The table lists the Young's modulus and elastic constant C13 of 8 crystals of four elements, as calculated with SevenNet-l3i5 in SevenNet 0.13.0.

| crystal | structure | Young's modulus (GPa) | C13 (GPa) |
|---|---|---|---|
| Ti2VCN2 | P3m1 | 379.3 | 228.7 |
| AlGa3Ag4O8 | R-3m | 124.6 | 81.4 |
| Sr3LiTaO6 | R-3c | 121.8 | 44.1 |
| Ba2HfNbO6 | P4/mmm | 208.6 | 92.5 |
| Ba2HfCrO6 | P4/mmm | 204.6 | 101.7 |
| ScAlGa2N4 | P-42m | 183.0 | 128.3 |
| Mg3ScGaO6 | R3m | 150.4 | 86.3 |
| CaZrAu2Sn2 | R3m | 53.4 | 51.8 |

Ti2VCN2 shows the highest Young's modulus of the table and CaZrAu2Sn2 the lowest. Crystals with a higher elastic constant C13 mostly have a higher Young's modulus as well. An exception is seen for ScAlGa2N4 and Ba2HfNbO6: ScAlGa2N4 has the higher elastic constant C13 of the two (128.3 GPa against 92.5 GPa), yet its Young's modulus is lower (183.0 GPa against 208.6 GPa).